Densities for crystals that contain nitrogen

Calculated densities for 14 crystals that contain nitrogen are given in the table. The calculations used PBE as implemented in VASP 6.6.1. The mean atomic mass follows from the formula alone and was not calculated.

```
crystal     structure  mean atomic mass (u)  density (g/cm³)
W2N             P-31m                127.23           16.931
HfTa2N3          P2/m                 97.07           14.577
HfTiMo2CN3       P3m1                 59.04            9.187
MnMoN          I4_1md                 54.97            8.256
Ni4N             R-3m                 49.76            8.143
Zr2Pb2N3F3       Pmmm                 69.59            7.492
Mn6Zn2CN       P4/mmm                 48.64            7.300
Sc2GaIn3N6       P4mm                 49.01            6.724
ZrTiN2           C2/m                 41.78            6.353
In2AsN           Pmm2                 79.64            6.011
Sc3InN4          C2/c                 38.21            5.325
GaAlN2          P-6m2                 31.18            4.798
Sc7GaN8          R-3m                 31.03            4.556
YAl3P2N2           Cm                 32.48            3.230
```

- On the whole, the mean atomic mass follows the density: where the density is higher, the mean atomic mass is usually higher too.
- An exception is Ni4N: its density (8.143 g/cm³) is higher than that of In2AsN (6.011 g/cm³), yet its mean atomic mass (49.76 u) is lower than that of In2AsN (79.64 u).
- For In2AsN, the higher mean atomic mass is outweighed by a larger volume per atom, 22.000 Å³ as opposed to 10.146 Å³ for Ni4N. As density is mean atomic mass over volume per atom, this accounts for In2AsN being the less dense crystal.
- MnMoN and Zr2Pb2N3F3 form a further exception: MnMoN has the higher density (8.256 g/cm³ against 7.492 g/cm³), yet its mean atomic mass of 54.97 u is lower than the 69.59 u of Zr2Pb2N3F3.
- Although its atoms are heavier, Zr2Pb2N3F3 is the less dense of the two. The reason is its larger volume per atom, 15.424 Å³ compared with 11.056 Å³ for MnMoN, since density is mean atomic mass over volume per atom.
- The density ranges from 3.230 g/cm³ for YAl3P2N2 to 16.931 g/cm³ for W2N.